In a series of UPET calculations with PET-OMat-S, the elastic constant C11 and Young's modulus were determined for 14 crystals that contain boron, and the table summarizes the outcome.

```
crystal       structure  C11 (GPa)  Young's modulus (GPa)
La3AlB            Pm-3m       65.9                     44
Ga5BP6             P3m1      153.5                    129
GaB2SbAs2         I-4m2      174.4                    150
GaBP2               R3m      190.6                    177
YCoAgB2           I-4m2      205.7                    193
BAs         zinc blende      257.3                    273
GaBAsN              R3m      278.3                    225
Li3Ti2Ir3B          R3m      289.5                    150
Fe5GeB2          I4/mcm      309.4                    239
Nb2BP          P6_3/mmc      325.0                    334
B4AsPN2             R3m      338.6                    343
VBO3               R-3c      353.4                    208
TaMoB4            P-6m2      532.3                    493
MoB2           P6_3/mmc      583.1                    526
```

Crystals with a higher elastic constant C11 tend to have a higher Young's modulus as well, although the trend is not strict. Not all crystals follow the trend, as VBO3 and BAs show. The elastic constant C11 is higher for VBO3 (353.4 GPa versus 257.3 GPa), but the Young's modulus of VBO3, 208 GPa, is lower than that of BAs, 273 GPa.

A second departure from this tendency appears for Li3Ti2Ir3B and YCoAgB2: although Li3Ti2Ir3B has the higher elastic constant C11 (289.5 GPa against 205.7 GPa), its Young's modulus of 150 GPa is lower than the 193 GPa found for YCoAgB2. The mean elastic constant C11 amounts to 199.2 GPa among the 4 crystals that contain gallium and to 326.0 GPa among the remaining ones.